VASP was used to calculate bulk modulus and mean nearest-neighbour distance at the AM05 level for 11 crystals that contain lithium, and the table reports the values obtained. Unlike the other quantities, the mean atomic mass requires no calculation of the crystal. It is fixed by the formula.

```
crystal        structure  bulk modulus (GPa)  mean atomic mass (u)  mean nearest-neighbour distance (Å)
NaLi7              Im-3m                  12                  8.95                               3.0922
LiMg           CsCl type                  27                 15.62                               2.9651
Na5Li3             Im-3m                   9                 16.97                               3.4108
NaLiSe      half-Heusler                  28                 36.30                               2.8004
LiAgF2              P3m1                  50                 38.20                               1.9325
KLi2Sb           Heusler                  25                 43.68                               3.1021
NaLi2AgSe2         P-4m2                  37                 50.45                               2.7168
Li2MgHg           P4/mmm                  32                 59.69                               2.9601
LiPd2Si          Heusler                 159                 61.97                               2.5421
LiPd2Ge          Heusler                 141                 73.10                               2.5936
LiHg           CsCl type                  35                103.77                               2.8412
```

A higher bulk modulus is mostly accompanied by a smaller mean nearest-neighbour distance. The tendency does not hold for KLi2Sb compared with NaLi7. Although the bulk modulus of KLi2Sb is higher (25 GPa against 12 GPa), its mean nearest-neighbour distance, 3.1021 Å, is larger than the 3.0922 Å of NaLi7. Averaged over the 4 crystals that contain sodium, the bulk modulus is 22 GPa. Averaged over the rest, it is 67 GPa.